## Minimum direct gap and ionisation energy computed for films that contain indium

The table lists the minimum direct gap and ionisation energy of 10 films that contain indium, as calculated with LDA in CP2K. Relaxation of the crystal structures had been carried out with PBE in advance.

```
crystal             crystal structure    film  minimum direct gap (eV)  ionisation energy (eV)
ScInO3(10-10)                P6_3/mmc  12.0 Å                    1.516                    5.80
In2SeS(100)                    Pmn2_1   4.1 Å                    1.237                    5.72
Al3InP4(11-20)                   P3m1   9.9 Å                    1.661                    5.70
AlIn2AsP2(11-20)                 P3m1   6.2 Å                    0.661                    5.45
AlGaInN3(11-20)                  P3m1   4.9 Å                    0.639                    5.39
Ga2In3As4P(100)                  Imm2   8.4 Å                    0.787                    5.01
GaIn3Sb4(010)                      Cm   4.6 Å                    1.276                    5.01
Al2Ga2InSb5(11-20)                R3m   8.9 Å                    0.954                    4.86
In5Sb3As2(100)                  I-4m2   6.9 Å                    0.371                    4.76
GaInSbAs(100)                    Pmm2  15.3 Å                    0.206                    4.66
```

An ionisation energy of 5.80 eV is calculated for ScInO3(10-10), the highest value in the table. The lowest, 4.66 eV, belongs to GaInSbAs(100). Where the minimum direct gap is larger, the ionisation energy is usually higher too.

An exception is Al2Ga2InSb5(11-20): its minimum direct gap is larger than that of AlGaInN3(11-20) (0.954 eV against 0.639 eV), yet its ionisation energy is lower (4.86 eV against 5.39 eV). Crystals that contain antimony, 4 in number, have a mean ionisation energy of 4.82 eV. For the others the mean is 5.51 eV.